For 8 crystals of space group P4/mmm that contain tungsten, the elastic constants C13 were calculated with PBE in CP2K. The results are listed in the table below. No calculation is involved in the mean atomic mass, which follows from the composition given by the formula.

```
crystal  mean atomic mass (u)  C13 (GPa)
TaAl6W                     66     114.86
Ta3W                      182     172.74
Re3W                      186     301.42
WMo3                      118     170.56
PdW                       145     179.43
NiW                       121     200.69
TaRh6W                    123     193.96
Nb3W                      116     155.84
```

As a rule, a higher mean atomic mass goes with a higher elastic constant C13, though not in every case. The tendency does not hold for Ta3W and NiW. The mean atomic mass of Ta3W, 182 u, is higher than that of NiW, 121 u, but its elastic constant C13, 172.74 GPa, is lower than the 200.69 GPa of NiW.